Using UPET at the PET-MAD-S 1.6+D3(BJ) level, we obtain the minimum optical phonon frequency, volume per atom, maximum zone-centre phonon frequency without LO shift and density of 10 crystals that contain phosphorus, listed in the table.

```
crystal               min. optical phonon at Γ (cm⁻¹)  volume per atom (Å³)  max. phonon at Γ, no LO shift (cm⁻¹)  density (g/cm³)
TaRuP (half-Heusler)                            234.5                  16.5                                 305.9           10.527
In3SbAsP (Cm)                                    48.4                  29.0                                 310.5            5.461
Al5SbAs3P (R3m)                                  45.6                  23.3                                 433.1            3.652
GaAlP2 (R3m)                                     93.0                  20.1                                 442.8            3.277
B2PN (Pmc2_1)                                   269.3                   8.6                                 952.3            3.212
Al2BAsP2 (I-4m2)                                110.8                  17.8                                 652.6            3.127
AsPN2F4 (Cm)                                     54.4                  14.0                                1221.9            3.121
B4P3N (Pmm2)                                    281.4                  10.1                                 930.9            3.094
Al4GaAsP4 (R3m)                                  58.1                  20.6                                 484.3            3.030
B4PN3 (P-6m2)                                  -494.9                  11.4                                1695.5            2.116
```

In3SbAsP has the largest volume per atom in the table (29.0 Å³), and B2PN has the smallest volume per atom (8.6 Å³). In most cases a higher maximum zone-centre phonon frequency without LO shift comes with a smaller volume per atom. A case that does not fit is the comparison of Al4GaAsP4 (maximum zone-centre phonon frequency without LO shift 484.3 cm⁻¹, volume per atom 20.6 Å³) with TaRuP (maximum zone-centre phonon frequency without LO shift 305.9 cm⁻¹, volume per atom 16.5 Å³), where the higher maximum zone-centre phonon frequency without LO shift is accompanied by a larger volume per atom. Another exception concerns AsPN2F4 and B4P3N. The maximum zone-centre phonon frequency without LO shift of AsPN2F4 reaches 1221.9 cm⁻¹, while that of B4P3N is 930.9 cm⁻¹, but the volume per atom of AsPN2F4 is larger at 14.0 Å³ compared with 10.1 Å³ for B4P3N. Each negative frequency in the table represents an imaginary phonon frequency. Its presence tells us that the structure, in this form, is not stable.